Values of minimum direct gap and electron affinity in a set of single layers

Below are PBEsol+D3 values of minimum direct gap and electron affinity for 16 single layers, all calculated with GPAW 26.7.0. Before the property calculations, each structure was relaxed with PBE+D3(BJ).

| crystal | minimum direct gap (eV) | electron affinity (eV) |
|---|---|---|
| InBiSe3 | 0.578 | 5.1 |
| LiAuI4 | 0.867 | 5.2 |
| In2PBr | 0.898 | 5.1 |
| Bi3SbTe6 | 1.184 | 4.1 |
| Bi2Se3 | 1.213 | 5.1 |
| InTe | 1.593 | 3.7 |
| InSe | 1.949 | 3.8 |
| Ga3SeS2 | 2.285 | 3.9 |
| BiSbI6 | 2.443 | 3.7 |
| BiI3 | 2.614 | 4.0 |
| Mg2H2O3 | 2.800 | 1.0 |
| InBr3 | 2.907 | 4.4 |
| SnO | 3.117 | 2.3 |
| SiS2 | 3.369 | 3.3 |
| CdCl2 | 4.007 | 4.0 |
| Mg2BrCl3 | 5.535 | 2.3 |

- Values of electron affinity range from 1.0 eV for Mg2H2O3 to 5.2 eV for LiAuI4.
- Crystals with a larger minimum direct gap tend to have a smaller electron affinity.
- Compared with InTe, InBr3 has a larger minimum direct gap (2.907 eV versus 1.593 eV) and yet a larger electron affinity (4.4 eV versus 3.7 eV).